Below are the maximum shift of a host atom, outward shift of the neighbours and density of states near the Fermi level for 17 silicon vacancies. All values come from PBE calculations that I ran in VASP 6.6.1.

| crystal | crystal structure | defect | max. shift of a host atom (Å) | mean outward shift of neighbours (Å) | DOS within 0.4 eV of the Fermi level (states/eV per atom) |
|---|---|---|---|---|---|
| Si2C | Imm2 | Si vacancy (next to 4 Si), cell of 29 atoms | 0.39 | -0.2 | 0.1 |
| Ca3LaSi8 | P-4m2 | Si vacancy (site 1 of 4), cell of 23 atoms | 0.16 | -0.1 | 0.3 |
| Hf2TiWSi8 | C222 | Si vacancy (next to 2 Hf, 9 Si, 2 Ti and 1 W), cell of 23 atoms | 1.24 | -0.1 | 0.4 |
| TiTaSi4 | F222 | Si vacancy (next to 9 Si, 2 Ta and 3 Ti), cell of 35 atoms | 0.14 | 0.0 | 0.3 |
| NaAlSi | Cmme | Si vacancy, −1% biaxial strain in the (110) plane, cell of 23 atoms | 0.05 | 0.0 | 0.2 |
| Pt2Si | I4/mmm | Si vacancy, cell of 23 atoms | 0.03 | 0.0 | 0.3 |
| TiNiSi2 | P4/mmm | Si vacancy, cell of 31 atoms | 0.21 | 0.0 | 0.5 |
| HfSi | Pnma | Si vacancy, cell of 31 atoms | 0.11 | 0.0 | 0.4 |
| NiPtIr2Si4 | Pm | Si vacancy (site 3 of 4), cell of 31 atoms | 0.13 | 0.0 | 0.3 |
| TaSi2 | P6_222 | Si vacancy, cell of 26 atoms | 0.11 | 0.0 | 0.3 |
| CoSi2 | I4/mmm | Si vacancy, −1.2% biaxial strain in the (001) plane, cell of 23 atoms | 0.05 | 0.0 | 0.4 |
| CoNi3Si8 | Cmmm | Si vacancy (next to 2 Co, 2 Ni and 6 Si), cell of 23 atoms | 0.07 | 0.0 | 0.3 |
| PdPtSi2 | Pmn2_1 | Si vacancy (site 1 of 2), cell of 31 atoms | 0.13 | 0.0 | 0.3 |
| PdPt3Si4 | Pm | Si vacancy (site 1 of 4), cell of 31 atoms | 0.13 | 0.0 | 0.2 |
| NiSi2 | fluorite | Si vacancy, cell of 23 atoms | 0.06 | 0.0 | 0.3 |
| Pd2Si | P-62m | Si vacancy (site 1 of 2), cell of 26 atoms | 0.23 | 0.1 | 0.3 |
| Si7C | P-43m | Si vacancy (next to 1 C), cell of 31 atoms | 0.41 | 0.4 | 0.2 |

I find the largest maximum shift of a host atom for the Si vacancy in Hf2TiWSi8, 1.24 Å, and the smallest maximum shift of a host atom for the Si vacancy in Pt2Si, 0.03 Å. Knowing the outward shift of the neighbours of a crystal in this set tells me little about its maximum shift of a host atom. I split the table into the 3 crystals that contain titanium and the remainder. The mean maximum shift of a host atom is 0.53 Å in the first group and 0.15 Å in the second.